Below are 8 crystals that contain arsenic. Their net spin moment per atom and degree of spin polarisation near the Fermi level were calculated with LDA. The program was GPAW. The crystal structures were relaxed beforehand with PBE.

| crystal | structure | net moment per atom (μB) | degree of spin polarisation (%) |
|---|---|---|---|
| KMoAsCl2 | P-6m2 | 0.2 | 34.9 |
| Li2MnCoAs2 | P-4m2 | 0.2 | 41.2 |
| Co2Cu2SbAs | P4mm | 0.0 | 8.3 |
| Fe2CuAuAs2 | P-4m2 | 0.7 | 53.7 |
| CaCo2As2 | I4/mmm | 0.2 | 12.7 |
| FeBiAsS | P4/nmm | 0.4 | 54.4 |
| FeSbAsS | P4/nmm | 0.4 | 47.8 |
| MnPtAs | half-Heusler | 1.3 | 84.0 |

The largest net spin moment per atom in the table belongs to MnPtAs, at 1.3 μB. The smallest belongs to Co2Cu2SbAs, at 0.0 μB. Crystals with a higher degree of spin polarisation near the Fermi level mostly have a larger net spin moment per atom as well. Not every pair follows the trend. For FeBiAsS, the degree of spin polarisation near the Fermi level is 54.4 % and the net spin moment per atom is 0.4 μB. For Fe2CuAuAs2, they are 53.7 % and 0.7 μB. So FeBiAsS has the higher degree of spin polarisation near the Fermi level but the smaller net spin moment per atom. Split the table into two groups. The 3 crystals that contain cobalt have a mean net spin moment per atom of 0.1 μB. The rest have a mean of 0.6 μB.